## Results for crystals that contain manganese: Debye temperature, longitudinal speed of sound, Poisson's ratio and maximum zone-centre phonon frequency without LO shift

The table lists Debye temperature, longitudinal speed of sound, Poisson's ratio and maximum zone-centre phonon frequency without LO shift for 13 crystals that contain manganese. All values were calculated with SevenNet-0 in SevenNet. Calculations of this kind do not show whether all of these crystals can be made. Some exist only on paper.

```
crystal      structure  elastic Debye temperature (K)  longitudinal speed of sound (km/s)  Poisson's ratio  max. phonon at Γ, no LO shift (cm⁻¹)
MnCdS2           I-42d                            229                                 4.3           0.3677                                   277
ZrTiMn2O6           R3                            438                                 6.3           0.3547                                   610
MnNiPtRu          Pmmm                            317                                 4.7           0.3526                                   217
Ti2MnSnO6           R3                            416                                 5.9           0.3479                                   640
MnCoNi6         P4/mmm                            408                                 5.5           0.3427                                   284
KMnS2             C2/c                            125                                 2.2           0.3425                                   442
MnCu3             Cmmm                            277                                 3.8           0.3224                                   260
Mn2Fe3Ni4Pd       P4mm                            374                                 4.9           0.3154                                   339
LiMn2InO4         Pmm2                            459                                 5.9           0.3094                                   483
MnFe2CoB2           Cm                            551                                 6.3           0.2925                                   572
MnFe2Co           P3m1                            472                                 5.7           0.2811                                   370
Ca2TiMnO6        Fm-3m                            659                                 7.9           0.2674                                   807
MnFe2Ni2Pt3       Cmmm                            252                                 3.1           0.2480                                   219
```

The Debye temperature ranges from 125 K for KMnS2 to 659 K for Ca2TiMnO6. In general, the higher the longitudinal speed of sound, the higher the Debye temperature. Not every pair fits. For ZrTiMn2O6 the longitudinal speed of sound is 6.3 km/s, for MnFe2Co it is 5.7 km/s, so ZrTiMn2O6 has the higher longitudinal speed of sound. Its Debye temperature, 438 K, is still lower than that of MnFe2Co, 472 K. Of these crystals, 4 contain oxygen. Their mean Debye temperature is 493 K, against 334 K for the others.